We ran PBE calculations in VASP 6.6.1 on 9 crystals that contain nitrogen and collected their density and mean nearest-neighbour distance in the table below. Unlike the other columns, the mean atomic mass is simply worked out from the formula. Keep in mind that these calculations say nothing about whether every one of these crystals can actually be made. Some exist only on paper.

```
crystal             density (g/cm³)  mean atomic mass (u)  mean nearest-neighbour distance (Å)
LaYN2 (P-1)                    6.34                    64                                2.487
In4As2PN (P1)                  5.45                    82                                2.414
YScIn2N4 (Pmmm)                6.62                    52                                2.325
Ti8Al4CN3 (P2/m)               4.21                    34                                2.275
Ti6AlInN2 (P4/mmm)             5.25                    46                                2.247
Sc5TiN6 (P-3m1)                4.43                    30                                2.217
Hf3Ti5N8 (Pmmm)                8.76                    55                                2.156
Sc4BN5 (C2/m)                  4.08                    26                                2.082
Sc3GaN4 (P-43m)                3.88                    33                                2.056
```

The largest mean nearest-neighbour distance belongs to LaYN2, with 2.487 Å, and the smallest mean nearest-neighbour distance to Sc3GaN4, with 2.056 Å. Where the mean atomic mass is higher, the mean nearest-neighbour distance is usually larger too. Take Hf3Ti5N8 (mean atomic mass 55 u, mean nearest-neighbour distance 2.156 Å) and Ti8Al4CN3 (mean atomic mass 34 u, mean nearest-neighbour distance 2.275 Å). The first has the higher mean atomic mass, but its mean nearest-neighbour distance is smaller, which goes against the trend.